# Results for crystals of space group R3m: mean nearest-neighbour distance and formation energy

The table lists the mean nearest-neighbour distance and formation energy of 7 crystals of space group R3m. All values come from calculations with PET-OMat-S in UPET 0.3.1.

```
crystal    mean nearest-neighbour distance (Å)  formation energy (eV/atom)
KTiSe2                                   2.796                      −1.181
Mg5Te2S3                                 2.533                      −1.142
Na3SbSe3S                                2.622                      −0.744
Ga5Sb4P                                  2.593                      −0.151
ThGd2Fe9                                 2.588                      −0.025
Fe3CoN                                   1.768                       0.204
B2SbN                                    1.783                       0.749
```

Crystals with a higher formation energy tend to have a smaller mean nearest-neighbour distance, though not in every case. Compared with Mg5Te2S3, Ga5Sb4P has a higher formation energy (−0.151 eV/atom against −1.142 eV/atom) and still a mean nearest-neighbour distance that is larger (2.593 Å against 2.533 Å). At 0.749 eV/atom, the formation energy of B2SbN is the highest in the table. The lowest formation energy belongs to KTiSe2, with −1.181 eV/atom.